Crystals of space group Pm-3 compared by density, volume per atom and formation energy

The density, volume per atom and formation energy of 12 crystals of space group Pm-3 were calculated with PBEsol in VASP 6.6.1 and are gathered in the table that follows. The column of mean atomic masses is derived from the formulas and is independent of the calculations.

| crystal | density (g/cm³) | volume per atom (Å³) | formation energy (eV/atom) | mean atomic mass (u) |
|---|---|---|---|---|
| V6NiSi | 6.56 | 12.4 | -0.313 | 49 |
| V6FeNi | 7.17 | 12.2 | -0.196 | 53 |
| V6NiGe | 7.16 | 12.7 | -0.241 | 55 |
| NaLuPd6O8 | 8.63 | 11.6 | -1.217 | 60 |
| V6NiSn | 7.42 | 13.5 | -0.060 | 60 |
| V6InSn | 7.59 | 14.7 | 0.011 | 67 |
| Zr6ZnNi | 7.19 | 19.4 | -0.103 | 84 |
| Mo6SiGe | 9.61 | 14.6 | -0.283 | 85 |
| Zr6AlSn | 6.81 | 21.1 | -0.340 | 87 |
| Nb6AlBi | 9.21 | 17.9 | -0.096 | 99 |
| PtMo6Si | 11.17 | 14.8 | -0.268 | 100 |
| Nb6InPb | 9.92 | 18.4 | 0.026 | 110 |

On the whole, the mean atomic mass follows the volume per atom. Where the volume per atom is larger, the mean atomic mass is usually higher too. Not every pair follows it, however. For Zr6ZnNi the volume per atom is 19.4 Å³ and for PtMo6Si it is 14.8 Å³, so Zr6ZnNi has the larger volume per atom, but its mean atomic mass of 84 u is lower than the 100 u found for PtMo6Si. Although V6InSn and PtMo6Si are almost equal in volume per atom (14.7 Å³ and 14.8 Å³), they differ markedly in mean atomic mass (67 u and 100 u). The 5 crystals that contain vanadium have a mean volume per atom of 13.1 Å³, while the remaining ones average 16.8 Å³. For V6NiSi 12.4 Å³, V6NiGe 12.7 Å³, V6NiSn 13.5 Å³, the volume per atom climbs at every step as the changing element moves further down its group.